Maximum atomic spin moment, band gap on the k-point mesh, volume per atom and formation energy of crystals of space group P6_3/mmc

This table lists the maximum atomic spin moment, band gap on the k-point mesh, volume per atom and formation energy of 9 crystals of space group P6_3/mmc, which I calculated with PBE+U in VASP. A gap below 0.1 eV counts as zero.

| crystal | max. spin moment of an atom (μB) | gap on the k-point mesh (eV) | volume per atom (Å³) | formation energy (eV/atom) |
|---|---|---|---|---|
| AlInCo4O7 | 2.7 | 0.96 | 11.9 | -1.832 |
| Sr3Cr2WO9 | 2.9 | 2.87 | 12.9 | -2.795 |
| Sr3V2WO9 | 1.8 | 0.42 | 13.2 | -2.838 |
| Ba3VRh2O9 | 0.3 | 0.00 | 13.4 | -2.381 |
| Ba3VRu2O9 | 1.4 | 0.00 | 13.5 | -2.470 |
| Ba3Mn2WO9 | 4.1 | 0.00 | 14.1 | -2.632 |
| Eu3Ni7BC | 6.8 | 0.00 | 14.1 | -0.156 |
| Rb3Mn2F9 | 4.0 | 0.10 | 17.6 | -2.876 |
| Gd2NiP2 | 6.9 | 0.00 | 19.8 | -1.331 |

On the whole, a larger band gap on the k-point mesh goes with a smaller volume per atom in this table. This does not hold for Rb3Mn2F9 and Ba3VRh2O9: Rb3Mn2F9 has the larger band gap on the k-point mesh of the two, 0.10 eV against 0.00 eV, and still the larger volume per atom, 17.6 Å³ against 13.4 Å³.